# Calculated volume per atom and maximum atomic spin moment of crystals of space group Pnma

For 14 crystals of space group Pnma we list here the volume per atom and maximum atomic spin moment, which were obtained from calculations with PBE+U, carried out in VASP 6.6.1. The column of mean atomic masses is derived from the formulae and does not depend on the calculations.

\begin{tabular}{lrrr}
\hline
crystal & volume per atom (Å³) & max. spin moment of an atom (μB) & mean atomic mass (u) \\
\hline
RbVNiO4 & 19.0 & 1.8 & 37.01 \\
LiGdSiO4 & 12.7 & 6.8 & 36.61 \\
CrSO3F & 15.4 & 4.4 & 25.18 \\
LuVO3 & 11.2 & 1.8 & 54.78 \\
CsGdF4 & 17.3 & 6.8 & 61.03 \\
FeCuAsO4 & 12.5 & 3.8 & 36.90 \\
CrIn2O3 & 14.1 & 3.0 & 54.94 \\
Eu2MoB2 & 22.4 & 6.7 & 84.30 \\
MgNiSiO4 & 10.5 & 1.8 & 25.01 \\
CaCrCoO4 & 10.1 & 2.9 & 30.71 \\
SrCoSiO4 & 13.7 & 2.7 & 34.09 \\
LiEuAs & 22.9 & 6.7 & 77.94 \\
GdIrGe & 19.4 & 6.9 & 140.70 \\
SrNi2O4 & 11.1 & 1.5 & 38.43 \\
\hline
\end{tabular}

A tendency can be seen between the two properties, in that a higher mean atomic mass usually comes with a larger volume per atom. A departure from this tendency is seen for SrNi2O4 and CrSO3F. Of the two, SrNi2O4 has the higher mean atomic mass, 38.43 u compared with 25.18 u, whereas its volume per atom, 11.1 Å³, is smaller than the 15.4 Å³ of CrSO3F.